Computed change in volume per atom and distance to the site's neighbours for a set of point defects in crystals that contain molybdenum

The following table gathers calculated values of the change in volume per atom and distance to the site's neighbours for 16 point defects in crystals that contain molybdenum. All of them come from PET-OMat-S+D3(BJ) calculations carried out in UPET 0.3.1.

```
crystal     crystal structure                      defect  change in volume (%)  mean distance to neighbours (Å)
WMoSe3S                    Cm  Sb-doped, cell of 24 atoms                 1.887                            2.747
Mo4TeSe3S4               P3m1  Bi-doped, cell of 36 atoms                 2.406                            2.892
WMo3SeS7                 P3m1                    11.1% Re                −0.096                            2.389
W3MoSe8                  Pmm2   S-doped, cell of 24 atoms                −0.726                            2.411
WMo3Se4S4                  Cm                     8.33% V                −0.371                            2.394
SrMoO4                 I4_1/a   K-doped, cell of 48 atoms                 1.098                            2.713
MoTeS                  P6_3mc                       25% N                −3.878                            2.036
WMoO4                   P-6m2                    6.25% Cl                 6.118                            2.461
Mo2TeS3                    Cm  Se-doped, cell of 24 atoms                −1.262                            2.532
WMoSeS3                  P3m1                    11.1% Bi                 2.164                            2.686
WMo3Se6S2                  Cm  Cr-doped, cell of 24 atoms                −0.911                            2.403
Mo2TeSe3                 P3m1  Ta-doped, cell of 24 atoms                 0.240                            2.570
W2Mo2Se3S5               P3m1  Nb-doped, cell of 36 atoms                 0.189                            2.457
W2Mo2Se7S                  Cm   I-doped, cell of 24 atoms                 1.876                            2.718
WMo3TeSe7                  Cm  As-doped, cell of 24 atoms                −0.479                            2.566
Mo2SeS3                  P3m1  Cl-doped, cell of 24 atoms                 0.502                            2.481
```

The distance to the site's neighbours is largest for Bi-doped Mo4TeSe3S4 (2.892 Å) and smallest for MoTeS with 25% N (2.036 Å). Crystals with a larger distance to the site's neighbours mostly show a larger change in volume per atom too, even if a few do not follow this pattern. The tendency breaks down for K-doped SrMoO4 and WMoO4 with 6.25% Cl: K-doped SrMoO4 has the larger distance to the site's neighbours of the two (2.713 Å against 2.461 Å), yet its change in volume per atom (1.098 %) is smaller than that of WMoO4 with 6.25% Cl (6.118 %). Although WMoO4 with 6.25% Cl and Nb-doped W2Mo2Se3S5 share nearly the same distance to the site's neighbours (2.461 Å versus 2.457 Å), they differ clearly in change in volume per atom, at 6.118 % and 0.189 %.